**Crystals of space group R-3c, calculated entropy at 298 K, longitudinal speed of sound and basal-plane thermal expansion coefficient at 300 K**

Listed below are the entropy at 298 K, longitudinal speed of sound and basal-plane thermal expansion coefficient at 300 K of 6 crystals of space group R-3c. All values were obtained from calculations with PBEsol in VASP 6.6.1.

| crystal | entropy at 298 K (J/(K·mol of atoms)) | longitudinal speed of sound (km/s) | basal-plane thermal expansion coefficient at 300 K (×10⁻⁶/K) |
|---|---|---|---|
| InF3 | 27.41 | 3.1 | 43.96 |
| GaF3 | 21.73 | 4.7 | 28.37 |
| AlCl3 | 27.83 | 5.6 | 20.28 |
| LiNO3 | 16.77 | 5.8 | 24.23 |
| AlF3 | 17.13 | 6.3 | 29.31 |
| AlH3 | 7.72 | 8.1 | 11.00 |

AlH3 is found to have the highest longitudinal speed of sound in the table (8.1 km/s), while InF3 has the lowest (3.1 km/s). Crystals with a higher longitudinal speed of sound mostly have a lower entropy at 298 K. An exception is found in AlCl3 and InF3: AlCl3 has the higher longitudinal speed of sound of the two (5.6 km/s against 3.1 km/s), yet its entropy at 298 K is higher than that of InF3 (27.83 J/(K·mol of atoms) against 27.41 J/(K·mol of atoms)). Along AlF3 6.3 km/s, GaF3 4.7 km/s, InF3 3.1 km/s, where only one element moves down its group, each step is accompanied by a fall in the longitudinal speed of sound.